Crystals of space group Cm and their calculated minimum direct gaps

This table reports calculated minimum direct gaps for 16 crystals of space group Cm. The calculations used G0W0@PBE in VASP. The calculations used structures previously relaxed with PBE. The mean atomic mass requires no calculation, since it is fixed by the chemical formula.

```
crystal	mean atomic mass (u)	minimum direct gap (eV)
Al2GaSbAs2	65.9	1.5
Al5GaP6	32.5	2.9
SiGeN2O	28.9	5.3
AlBN2	16.5	4.0
Ge2TeS	76.2	0.9
GeSnTe2	111.6	0.6
TaNbO5	50.6	4.5
YAlGaN3	37.9	3.6
Ga2AsP	61.3	1.6
Al2InSbAs2	73.4	1.3
Al2B3N5	15.6	4.4
Zn3CdO4	46.6	1.1
ScAlGa2O6	30.7	4.6
GaAlN2	31.2	4.0
Ga3SbAsP	72.8	0.9
AlGa3P4	45.0	2.2
```

The minimum direct gap of SiGeN2O, 5.3 eV, is the largest minimum direct gap in the set. At the other end lies GeSnTe2, with 0.6 eV. The data show a tendency for the minimum direct gap to be smaller in crystals whose mean atomic mass is higher. TaNbO5 and Al5GaP6 run counter to this trend. The mean atomic mass is 50.6 u for TaNbO5 and 32.5 u for Al5GaP6, whereas the minimum direct gap is 4.5 eV and 2.9 eV, so that the minimum direct gap of TaNbO5 is larger despite its higher mean atomic mass. Separating the 5 crystals that contain nitrogen from the others gives mean minimum direct gap values of 4.3 eV and 2.0 eV, respectively.